## Table of maximum atomic spin moment and gap between filled and empty levels for nitrogen vacancies in crystals that contain nitrogen

The table below lists 16 nitrogen vacancies in crystals that contain nitrogen. For each crystal it gives the maximum atomic spin moment and gap between filled and empty levels. All values were calculated with PBEsol in Quantum ESPRESSO.

| crystal | crystal structure | defect | max. spin moment of an atom (μB) | gap between filled and empty levels (eV) |
|---|---|---|---|---|
| Mg3H3N | Pm-3m | N vacancy, cell of 55 atoms | 0.01 | 0.0 |
| AlBN2 | P3m1 | N vacancy (next to 1 B), cell of 35 atoms | 0.16 | 0.5 |
| AlGaB4N6 | Pm | N vacancy (site 3 of 6), cell of 23 atoms | 0.16 | 0.0 |
| AgCNO | R3m | N vacancy, cell of 31 atoms | 0.13 | 0.0 |
| V3Ga3N8 | Pm | N vacancy (site 5 of 8), cell of 27 atoms | 0.27 | 0.0 |
| Si3Ge3N8 | P-6 | N vacancy (next to 3 Si), cell of 27 atoms | 0.05 | 0.0 |
| Si5GeN8 | Pm | N vacancy (site 2 of 8), cell of 27 atoms | 0.09 | 0.5 |
| AlGaB2N4 | Amm2 | N vacancy (next to 2 Al and 2 B), cell of 31 atoms | 0.08 | 0.2 |
| Al2BN3 | – | N vacancy, sheet, cell of 23 atoms | 0.07 | 0.0 |
| V3Al3N8 | Pm | N vacancy (site 8 of 8), cell of 27 atoms | 0.32 | 0.0 |
| ZnCdC4S4N4 | I-4 | N vacancy, cell of 27 atoms | 0.28 | 0.7 |
| Al5GaN6 | P31m | N vacancy (site 2 of 3), cell of 35 atoms | 0.02 | 0.0 |
| SiGeN2O | Cm | N vacancy (next to 1 Ge and 2 Si), cell of 29 atoms | 0.05 | 0.6 |
| Al2GaB3N6 | Cm | N vacancy (next to 2 Al and 2 B), cell of 35 atoms | 0.11 | 0.3 |
| Li12WMoN8 | P-4m2 | N vacancy (next to 6 Li and 1 Mo), cell of 43 atoms | 0.18 | 0.1 |
| Al2GaN3 | Cm | N vacancy (site 2 of 6), cell of 35 atoms | 0.03 | 0.0 |

The maximum atomic spin moment does not rise or fall in any clear way with the gap between filled and empty levels. For these crystals, the two seem unrelated. Which crystal has the largest maximum atomic spin moment? The answer is the N vacancy in V3Al3N8, with 0.32 μB. The smallest maximum atomic spin moment is found for the N vacancy in Mg3H3N, with 0.01 μB.